The maximum atomic spin moment, degree of spin polarisation near the Fermi level and density of states near the Fermi level of crystals of space group Fm-3m

The table below lists the maximum atomic spin moment, degree of spin polarisation near the Fermi level and density of states near the Fermi level of 10 crystals of space group Fm-3m, all calculated with r2SCAN in VASP 6.6.1. Structural relaxation was done separately, with PBE, before the properties were calculated.

| crystal | max. spin moment of an atom (μB) | degree of spin polarisation (%) | DOS within 0.2 eV of the Fermi level (states/eV per atom) |
|---|---|---|---|
| Mn6AlGaC2 | 2.9 | 15.8 | 0.64 |
| Mn3Si | 2.9 | 27.6 | 0.84 |
| Mg7V | 2.8 | 20.1 | 0.63 |
| ZrCoF6 | 2.8 | 100.0 | 0.91 |
| La2HfCoO6 | 2.7 | 100.0 | 0.52 |
| La2TiCoO6 | 2.7 | 100.0 | 0.48 |
| AlFe3 | 2.6 | 64.4 | 0.95 |
| Sr2ZrFeO6 | 1.8 | 100.0 | 0.38 |
| Ba2ZnOsO6 | 1.4 | 100.0 | 0.47 |
| Ba2TaRuO6 | 0.8 | 99.9 | 0.34 |

A higher density of states near the Fermi level usually goes together with a larger maximum atomic spin moment in this table. The comparison of AlFe3 with Mg7V runs against this pattern. Although AlFe3 has a higher density of states near the Fermi level (0.95 states/eV per atom versus 0.63 states/eV per atom), its maximum atomic spin moment of 2.6 μB is smaller than that of Mg7V (2.8 μB). The 5 crystals that contain oxygen have a mean maximum atomic spin moment of 1.9 μB, compared with 2.8 μB for the others.